Calculated values of the defect formation energy and gap between filled and empty levels for 7 gallium vacancies are collected in the table. The calculations used PBE in ABINIT.

```
crystal,crystal structure,defect,defect formation energy (eV),gap between filled and empty levels (eV)
AgGaS2,I-42d,"Ga vacancy, cell of 31 atoms",4.3,0.000
Ga4InN5,R3m,"Ga vacancy (site 4 of 4), cell of 29 atoms",6.7,0.062
YGa2BiO6,R3,"Ga vacancy (site 1 of 2), cell of 29 atoms",5.8,0.040
AlGaO3,R3c,"Ga vacancy, cell of 39 atoms",8.5,0.000
GaN,wurtzite,"Ga vacancy, +4.5% biaxial strain in the (0001) plane, cell of 35 atoms",5.7,0.102
ScAlGa2O6,Cm,"Ga vacancy (site 2 of 2), cell of 29 atoms",8.5,0.271
Al3GaO6,R3,"Ga vacancy, cell of 39 atoms",8.4,0.000
```

Similar defect formation energy does not mean similar gap between filled and empty levels. For the Ga vacancy in ScAlGa2O6 and the Ga vacancy in Al3GaO6 the defect formation energy is 8.5 eV and 8.4 eV, the gap between filled and empty levels 0.271 eV and 0.000 eV. Sorting by defect formation energy does not bring the gap between filled and empty levels into any recognisable order for this set.